This table covers 9 crystals that contain manganese. Their net spin moment per atom, density and volume per atom were calculated with PBE using SIESTA 5.4.2.

```
crystal            structure  net moment per atom (μB)  density (g/cm³)  volume per atom (Å³)
HfMnO3                   R3c                     1.000            7.618                  12.3
Na2MnZnO4              P-6m2                     0.370            3.695                  12.9
ZrMnO3                   R3c                     1.000            5.195                  12.4
Li3MnNi3O8              R-3m                     0.400            4.535                   9.3
Mn3CdTe4               P-3m1                     0.620            6.390                  25.6
Mn2SO                   R-3m                     0.000            4.805                  13.6
V2Mn2O7                 C2/m                     0.909            3.841                  12.7
MnCoNiPd                Pmm2                     1.600            9.037                  12.8
KMnF3       cubic perovskite                     0.000            3.341                  15.0
```

A larger net spin moment per atom goes, on the whole, with a higher density. V2Mn2O7 runs against this tendency: its net spin moment per atom of 0.909 μB is larger than that of Mn2SO (0.000 μB), yet its density, 3.841 g/cm³, is lower than the 4.805 g/cm³ of Mn2SO.